## Crystals of two elements: formation energy, density of states near the Fermi level, Fermi velocity and mean nearest-neighbour distance

The following table collects the calculated formation energy, density of states near the Fermi level, Fermi velocity and mean nearest-neighbour distance of 8 crystals of two elements. The calculations were carried out in Quantum ESPRESSO 7.5 at the PBEsol level.

| crystal | structure | formation energy (eV/atom) | DOS within 0.2 eV of the Fermi level (states/eV per atom) | mean Fermi velocity (×10⁵ m/s) | mean nearest-neighbour distance (Å) |
|---|---|---|---|---|---|
| AgRu3 | Cmmm | 0.537 | 1.3 | 3.534 | 2.697 |
| TiSi | P6_3/mmc | -0.063 | 0.3 | 3.198 | 2.451 |
| PtB | P6_3/mmc | 0.166 | 0.4 | 5.678 | 1.969 |
| HfNb | CsCl type | 0.127 | 1.9 | 4.330 | 2.920 |
| MnZn3 | Cu3Au type | -0.016 | 0.5 | 4.917 | 2.636 |
| CsK | P4/mmm | 0.003 | 0.9 | 4.914 | 4.827 |
| InSb | rock salt | 0.007 | 0.6 | 10.065 | 3.019 |
| Li3La | Cu3Au type | 0.307 | 1.6 | 1.415 | 3.340 |

The mean nearest-neighbour distance ranges from 1.969 Å for PtB to 4.827 Å for CsK. A higher density of states near the Fermi level goes, as a rule, with a larger mean nearest-neighbour distance. An exception is HfNb compared with CsK. Although HfNb has the higher density of states near the Fermi level, 1.9 states/eV per atom against 0.9 states/eV per atom, its mean nearest-neighbour distance of 2.920 Å is smaller than the 4.827 Å of CsK.